Values of maximum zone-centre phonon frequency without LO shift, longitudinal speed of sound, elastic constant C12 and Debye temperature for crystals of space group R3m

Calculations with PBE, performed in the unnamed plane-wave code, provide the maximum zone-centre phonon frequency without LO shift, longitudinal speed of sound, elastic constant C12 and Debye temperature of the 14 crystals of space group R3m shown below.

| crystal | max. phonon at Γ, no LO shift (cm⁻¹) | longitudinal speed of sound (km/s) | C12 (GPa) | elastic Debye temperature (K) |
|---|---|---|---|---|
| MgHgTeSe | 231.38 | 3.2 | 30 | 164 |
| Cd2TeSe | 163.13 | 3.3 | 29 | 167 |
| AlInBiAs | 325.58 | 3.6 | 28 | 211 |
| Zn3Be2Te3Se2 | 520.72 | 4.2 | 33 | 266 |
| NaZrS2 | 328.70 | 5.2 | 37 | 352 |
| ZnBe3Te2S2 | 587.65 | 5.3 | 39 | 377 |
| ZnAlTlO4 | 630.76 | 5.5 | 112 | 389 |
| ZnBe3Se3S | 552.09 | 5.7 | 43 | 419 |
| Al4GaAs4P | 423.80 | 5.8 | 42 | 391 |
| Al4SbAsP2 | 435.18 | 6.1 | 40 | 402 |
| Si9Ge5 | 482.01 | 6.8 | 41 | 487 |
| Al5As2P3 | 445.98 | 6.9 | 47 | 464 |
| YSc2InN4 | 592.01 | 7.5 | 102 | 615 |
| YSc3AlN5 | 652.56 | 8.9 | 118 | 769 |

Of the crystals listed, YSc3AlN5 has the highest elastic constant C12, at 118 GPa, and AlInBiAs has the lowest, at 28 GPa. Across the table, the elastic constant C12 is usually higher where the Debye temperature is higher. Compared with ZnAlTlO4, Si9Ge5 has a higher Debye temperature (487 K versus 389 K) but a lower elastic constant C12 (41 GPa versus 112 GPa), contrary to the general pattern.